Crystals of four elements: maximum zone-centre phonon frequency without LO shift, density and minimum optical phonon frequency

Calculations with MACE-MPA-0+D3(BJ) in MACE gave the maximum zone-centre phonon frequency without LO shift, density and minimum optical phonon frequency listed here. The table holds 19 crystals of four elements. The mean atomic mass is not a calculated result. It follows from the formula.

```
crystal,structure,"max. phonon at Γ, no LO shift (cm⁻¹)",density (g/cm³),min. optical phonon at Γ (cm⁻¹),mean atomic mass (u)
KLaC2O6,Cm,1603.03,3.57,75.2,29.80
YAl2InO6,Cm,776.23,4.70,64.9,35.37
Li2SnTeO6,R3,730.06,5.64,180.9,35.62
Al2CdSnO6,P-3m1,803.41,5.43,64.0,38.11
AlInCu2O4,C2/m,674.96,5.75,82.0,41.61
Al5GaAs4P2,Cm,410.84,3.59,83.0,47.19
ZrHfTi2S8,Pmm2,367.95,4.02,-68.9,51.83
CdCu2SnO4,C2/m,602.66,6.12,70.5,52.78
HfAl2PbO6,R32,771.80,8.36,-223.5,53.56
Al8Te3Se3S2,P3m1,408.27,3.59,13.2,56.23
TaNbAg2O6,R-3,886.03,7.90,-93.8,58.56
Ba2ScTaO6,Pmm2,749.25,6.95,-61.9,59.66
MgZnPbS3,Imm2,278.69,5.48,-123.5,65.51
TiSn3Se3S5,Pm,312.35,5.00,-60.9,66.77
Ga4TeSeS2,Cm,302.56,4.71,59.7,68.70
GaInSbP,P3m1,331.66,5.14,51.0,84.32
WMoTe2S2,P-6m2,403.81,7.98,16.3,99.85
BeCd2HgTe4,Pmm2,452.49,6.22,19.0,118.10
ZnCdHg2Te4,Pmm2,168.88,6.76,22.1,136.17
```

KLaC2O6 has the highest maximum zone-centre phonon frequency without LO shift, at 1603.03 cm⁻¹. ZnCdHg2Te4 has the lowest, at 168.88 cm⁻¹. Crystals with a higher maximum zone-centre phonon frequency without LO shift mostly have a lower mean atomic mass. TaNbAg2O6 and AlInCu2O4 are one exception. The maximum zone-centre phonon frequency without LO shift of TaNbAg2O6 is higher (886.03 cm⁻¹ against 674.96 cm⁻¹). But its mean atomic mass is higher (58.56 u against 41.61 u). Compare Al8Te3Se3S2 and WMoTe2S2. The maximum zone-centre phonon frequency without LO shift is almost equal (408.27 cm⁻¹, 403.81 cm⁻¹). The mean atomic mass is not (56.23 u, 99.85 u).

The table lists phonon frequencies. Negative numbers here mark imaginary frequencies. These show that the structure is unstable in this form. Not all of these crystals need to exist in practice. Calculations like these do not settle that, and some are only on paper.